For 9 point defects in crystals that contain nitrogen, the change in volume per atom and distance to the site's neighbours were calculated with r2SCAN, using the unnamed plane-wave code. The results are given in the table below.

```
crystal     crystal structure                                                               defect  change in volume (%)  mean distance to neighbours (Å)
Ge3N4                  P6_3/m                                                             8.33% Ag                 1.103                           2.1297
Nb3CN2                   Amm2                                                              16.7% V                -3.163                           2.1842
HfTi2CN2               I4/mmm                                           Se-doped, cell of 30 atoms                 5.222                           2.4874
YAl4N5                   C2/m                                           Zr-doped, cell of 60 atoms                 1.784                           2.1975
BaCuN                    C2/c                                            O-doped, cell of 36 atoms                -0.441                           1.8725
Ti3NbAl2N2               P3m1                                           Sn-doped, cell of 32 atoms                 1.884                           2.5795
Ga6PN5                     Cm                                            C-doped, cell of 24 atoms                 0.199                           1.9593
Hf3N4                   I-43d                                            Y-doped, cell of 28 atoms                 1.593                           2.4108
NbWCN                    Pmm2  Zr-doped, −4.5% biaxial strain in the (010) plane, cell of 32 atoms                 1.117                           2.2213
```

In most cases, a larger distance to the site's neighbours goes together with a larger change in volume per atom. One exception: Nb3CN2 with 16.7% V has a larger distance to the site's neighbours than C-doped Ga6PN5 (2.1842 Å against 1.9593 Å), while the change in volume per atom of Nb3CN2 with 16.7% V is smaller (-3.163 % against 0.199 %). The distance to the site's neighbours ranges from 1.8725 Å for O-doped BaCuN to 2.5795 Å for Sn-doped Ti3NbAl2N2.